Table of density of states near the Fermi level, layer spacing and band gap: sheets that contain selenium

Listed below are 8 sheets that contain selenium together with their density of states near the Fermi level, layer spacing and band gap. The values come from r2SCAN+D3(BJ) calculations performed in the unnamed code.

| crystal | form | DOS within 0.2 eV of the Fermi level (states/eV per atom) | layer spacing (Å) | band gap (eV) |
|---|---|---|---|---|
| TiSeS | 2 layers | 0.14 | 5.9268 | 0.0 |
| ReMoSeS3 | 3 layers | 0.50 | 6.2595 | 0.0 |
| Ta2PdSe5 | 2 layers | 0.14 | 6.5538 | 0.0 |
| NbWSe2S2 | 3 layers | 0.46 | 6.1986 | 0.0 |
| TiSe2 | 3 layers | 0.23 | 6.2485 | 0.0 |
| TaMo3Se8 | 2 layers | 0.35 | 6.3968 | 0.0 |
| Zr2Te3Se | 3 layers | 0.14 | 6.6922 | 0.0 |
| V2Se | 3 layers | 0.75 | 9.4929 | 0.0 |

In this set of crystals, the density of states near the Fermi level shows no clear dependence on the layer spacing.